Films that contain gallium compared by band gap, mean nearest-neighbour distance and surface energy

For 6 films that contain gallium, we calculated the band gap, mean nearest-neighbour distance and surface energy with PBE in the unnamed code, and the results are listed in the table.

| crystal | crystal structure | film | band gap (eV) | mean nearest-neighbour distance (Å) | surface energy (J/m²) |
|---|---|---|---|---|---|
| GaInSe3(11-20) | R3c | 10.2 Å | 0.6 | 2.464 | 0.1 |
| Al2Ga2AsN3(010) | Cm | 8.4 Å | 0.9 | 1.957 | 0.4 |
| Al4GaAs4P(11-20) | R3m | 4.0 Å | 1.9 | 2.386 | 0.6 |
| AlGaInAs3(010) | Imm2 | 10.4 Å | 0.8 | 2.508 | 0.6 |
| Al5GaAs6(10-10) | P31m | 12.1 Å | 1.3 | 2.455 | 0.6 |
| Mn2AlGa(110) | Pmmm | 8.7 Å | 0.0 | 2.615 | 1.5 |

As a rule, the crystals with a larger band gap have a smaller mean nearest-neighbour distance, though the rule is not strict. Al4GaAs4P(11-20) and Al2Ga2AsN3(010) run against this: Al4GaAs4P(11-20) has the larger band gap (1.9 eV against 0.9 eV), yet its mean nearest-neighbour distance is larger (2.386 Å against 1.957 Å).